Point defects in crystals that contain indium compared by maximum gap near the Fermi level and distance to the site's neighbours

PBE calculations in the unnamed code gave the maximum gap near the Fermi level and distance to the site's neighbours listed here for 10 point defects in crystals that contain indium.

<table>
<tr><th>crystal</th><th>crystal structure</th><th>defect</th><th>max. gap near the Fermi level (eV)</th><th>mean distance to neighbours (Å)</th></tr>
<tr><td>InAlN2</td><td>P3m1</td><td>Si-doped, +1.5% biaxial strain in the (0001) plane, cell of 36 atoms</td><td>1.11</td><td>1.803</td></tr>
<tr><td>Sc3InN4</td><td>C2/m</td><td>Ge-doped, cell of 32 atoms</td><td>0.81</td><td>2.156</td></tr>
<tr><td>Ga2InP3</td><td>Cm</td><td>11.1% Mg, −3.6% biaxial strain in the (11-20) plane</td><td>0.81</td><td>2.435</td></tr>
<tr><td>LaInCu2O4</td><td>C2/m</td><td>25% N, +2% biaxial strain in the (001) plane</td><td>0.77</td><td>1.774</td></tr>
<tr><td>AlGaIn2P4</td><td>P3m1</td><td>Hg-doped, cell of 32 atoms</td><td>0.62</td><td>2.556</td></tr>
<tr><td>Ga4In3As2P5</td><td>Cm</td><td>Si-doped, cell of 28 atoms</td><td>0.45</td><td>2.462</td></tr>
<tr><td>Cs6InAs3</td><td>P2_1/m</td><td>Cd-doped, cell of 40 atoms</td><td>0.40</td><td>2.700</td></tr>
<tr><td>Al3GaInAs5</td><td>R3m</td><td>Sn-doped, cell of 40 atoms</td><td>0.40</td><td>2.661</td></tr>
<tr><td>Al2In2As3P</td><td>Fmm2</td><td>25% Hg</td><td>0.39</td><td>2.641</td></tr>
<tr><td>InGeBiTe4</td><td>–</td><td>Sn-doped, sheet, cell of 28 atoms</td><td>0.28</td><td>3.132</td></tr>
</table>

The maximum gap near the Fermi level is largest for Si-doped InAlN2, at 1.11 eV, and smallest for Sn-doped InGeBiTe4, at 0.28 eV. Crystals with a larger maximum gap near the Fermi level mostly have a smaller distance to the site's neighbours. The trend fails for Ge-doped Sc3InN4 against LaInCu2O4 with 25% N. With the larger maximum gap near the Fermi level (0.81 eV against 0.77 eV), Ge-doped Sc3InN4 has the larger distance to the site's neighbours (2.156 Å against 1.774 Å).